We calculate the formation energy and volume per atom of 7 crystals that contain cadmium with PBEsol, running VASP, and collect the results in this table. Unlike the other columns, the mean atomic mass follows from the formula rather than from the calculations.

```
crystal	structure	formation energy (eV/atom)	mean atomic mass (u)	volume per atom (Å³)
ZnCdO2	Pmmm	-1.186	52.4	11.42
Cd10Te3Se5S2	Pm	-0.493	98.3	29.21
CdHg2Se3	C2	-0.279	125.1	25.32
Zn4CdTe4Se	R-3m	-0.211	96.3	22.61
MgZnCd2Hg2O6	Cm	-1.091	67.6	15.07
Cd6TeSe3S2	C2	-0.539	91.9	27.92
CdPbO3	R-3c	-0.828	73.5	14.32
```

ZnCdO2 shows the smallest volume per atom (11.42 Å³), while Cd10Te3Se5S2 shows the largest (29.21 Å³). As a rule, though not without exceptions, the mean atomic mass is higher where the volume per atom is larger.

The tendency does not hold for Cd10Te3Se5S2 and CdHg2Se3. Although Cd10Te3Se5S2 has a larger volume per atom (29.21 Å³, against 25.32 Å³ for CdHg2Se3), its mean atomic mass of 98.3 u is lower than the 125.1 u of CdHg2Se3. For the 4 crystals that contain selenium, the volume per atom averages 26.27 Å³, compared with 13.60 Å³ for the rest.